The table lists the estimated Vickers hardness, maximum zone-centre phonon frequency without LO shift, mean nearest-neighbour distance and transverse speed of sound of 12 crystals of space group Imm2 that contain phosphorus, as calculated with PET-OMAD-S+D3(BJ) in UPET. Calculations of this kind do not establish that every one of these crystals can be made. Some of them exist only on paper.

| crystal | estimated Vickers hardness (GPa) | max. phonon at Γ, no LO shift (cm⁻¹) | mean nearest-neighbour distance (Å) | transverse speed of sound (km/s) |
|---|---|---|---|---|
| In3SbAsP | 3.3 | 301.71 | 2.61 | 2.0 |
| In5As2P3 | 4.3 | 342.12 | 2.54 | 2.3 |
| In3AsP2 | 4.4 | 338.64 | 2.53 | 2.4 |
| Ga2In3AsP4 | 4.9 | 351.62 | 2.43 | 2.6 |
| Ga3SbAsP | 5.3 | 337.84 | 2.43 | 2.6 |
| Ga5As2P3 | 6.4 | 383.38 | 2.35 | 3.0 |
| Al3SbAsP | 5.0 | 407.97 | 2.44 | 3.0 |
| AlGaInP3 | 5.5 | 434.72 | 2.38 | 3.0 |
| Al6GaAs6P | 5.6 | 440.59 | 2.42 | 3.1 |
| Al5As2P3 | 6.0 | 446.99 | 2.36 | 3.6 |
| Al3AsP2 | 6.0 | 442.92 | 2.36 | 3.7 |
| Al4GaP5 | 6.5 | 454.82 | 2.34 | 3.9 |

Crystals with a higher maximum zone-centre phonon frequency without LO shift mostly have a higher transverse speed of sound as well. One exception is given by In5As2P3 and Ga3SbAsP, with values of maximum zone-centre phonon frequency without LO shift of 342.12 cm⁻¹ and 337.84 cm⁻¹ and values of transverse speed of sound of 2.3 km/s and 2.6 km/s. Here the crystal with the higher maximum zone-centre phonon frequency without LO shift, In5As2P3, has the lower transverse speed of sound. The highest transverse speed of sound in the table is found for Al4GaP5 (3.9 km/s), the lowest for In3SbAsP (2.0 km/s).